## Table of maximum atomic spin moment and work function for single layers

This table holds calculated values of the maximum atomic spin moment and work function for 8 single layers. The calculations were done in VASP 6.6.1 at the optB86b-vdW level. We take the crystal structures as relaxed earlier with PBE.

| crystal | max. spin moment of an atom (μB) | work function (eV) |
|---|---|---|
| ReWMo2Te8 | 0.3 | 4.24 |
| NbCrTe4 | 2.7 | 4.82 |
| CoICl | 2.2 | 5.12 |
| NiPSe2S | 1.0 | 5.17 |
| NbCrSe4 | 2.6 | 5.33 |
| NiPS3 | 1.2 | 5.47 |
| CoI2 | 2.2 | 5.59 |
| NbCrS4 | 2.5 | 5.86 |

For the maximum atomic spin moment, the two extremes are NbCrTe4, at 2.7 μB, and ReWMo2Te8, at 0.3 μB. In this table, the maximum atomic spin moment and the work function show no clear relation to each other. If we separate out the 3 crystals that contain niobium, their maximum atomic spin moment averages 2.6 μB. For the rest, the average is 1.4 μB.